Point defects in crystals that contain silicon: change in volume per atom and distance to the site's neighbours

Here we turn to 10 point defects in crystals that contain silicon. Their change in volume per atom and distance to the site's neighbours, as calculated with MACE-MPA-0 in MACE, are listed in the table that follows.

| crystal | crystal structure | defect | change in volume (%) | mean distance to neighbours (Å) |
|---|---|---|---|---|
| Si3N4 | P6_3/m | 6.25% O | 0.585 | 1.8181 |
| Si3GeO8 | Immm | Sb-doped, cell of 48 atoms | 2.587 | 1.9753 |
| HfSiC2 | P6_3mc | 6.25% N | 0.364 | 1.9928 |
| SiC | P6_3mc | 4.17% Mo | 1.124 | 2.0065 |
| Si | Cmcm | Be-doped, cell of 36 atoms | -1.206 | 2.1914 |
| ZrSiC2 | R3m | P-doped, cell of 28 atoms | 3.587 | 2.4799 |
| Ti3Co3SiGe2 | P-62m | 25% As | -0.459 | 2.5405 |
| MoSiGe | Cmcm | 25% W | -0.213 | 2.6770 |
| NbReSi | P-62m | 11.1% Hf | 0.694 | 2.8288 |
| Ti2SiGe | Pmmm | 25% Sb | 3.512 | 2.9056 |

Comparing the change in volume per atom with the distance to the site's neighbours, we find no clear pattern connecting the two for these crystals. The distance to the site's neighbours is largest for Ti2SiGe with 25% Sb, where it reaches 2.9056 Å, and smallest for Si3N4 with 6.25% O, where it comes to 1.8181 Å.